# Outward shift of the neighbours and maximum shift of a host atom for a set of antimony vacancies in crystals that contain antimony

The values of outward shift of the neighbours and maximum shift of a host atom in this table are calculated, not measured. They come from PBEsol runs in the unnamed code for 11 antimony vacancies in crystals that contain antimony.

| crystal | crystal structure | defect | mean outward shift of neighbours (Å) | max. shift of a host atom (Å) |
|---|---|---|---|---|
| AlGa2InBiSbAs2 | Pm | Sb vacancy, cell of 31 atoms | -0.25 | 1.4 |
| GaIn4Sb5 | R3m | Sb vacancy (site 2 of 5), cell of 29 atoms | -0.54 | 0.8 |
| Al2Ga2Sb3As | R3m | Sb vacancy (site 3 of 3), cell of 31 atoms | -0.24 | 0.7 |
| AlGaInSb3 | Cm | Sb vacancy (next to 1 Al, 1 Ga and 2 In), cell of 35 atoms | -0.33 | 0.7 |
| Al2Ga2In3Sb7 | R3m | Sb vacancy (site 5 of 7), cell of 41 atoms | -0.58 | 0.6 |
| AlSb | zinc blende | Sb vacancy, cell of 53 atoms | -0.29 | 0.3 |
| Pa3Sb4 | I-43d | Sb vacancy, cell of 27 atoms | 0.03 | 0.3 |
| GeSb2Te4 | R-3m | Sb vacancy, cell of 27 atoms | -0.17 | 0.2 |
| ThSbTe | P4/nmm | Sb vacancy, cell of 23 atoms | -0.07 | 0.2 |
| MnCuSb | I-4m2 | Sb vacancy, cell of 23 atoms | -0.02 | 0.1 |
| ZrHfSbAs | P6_3mc | Sb vacancy, cell of 31 atoms | 0.03 | 0.1 |

A larger outward shift of the neighbours usually goes with a smaller maximum shift of a host atom here. This is a tendency, not a strict rule. The Sb vacancy in AlGa2InBiSbAs2 and the Sb vacancy in Al2Ga2In3Sb7 do not fit the tendency. The outward shift of the neighbours is -0.25 Å for the Sb vacancy in AlGa2InBiSbAs2 and -0.58 Å for the Sb vacancy in Al2Ga2In3Sb7. The maximum shift of a host atom is 1.4 Å for the Sb vacancy in AlGa2InBiSbAs2 and 0.6 Å for the Sb vacancy in Al2Ga2In3Sb7, so the maximum shift of a host atom of the Sb vacancy in AlGa2InBiSbAs2 is larger.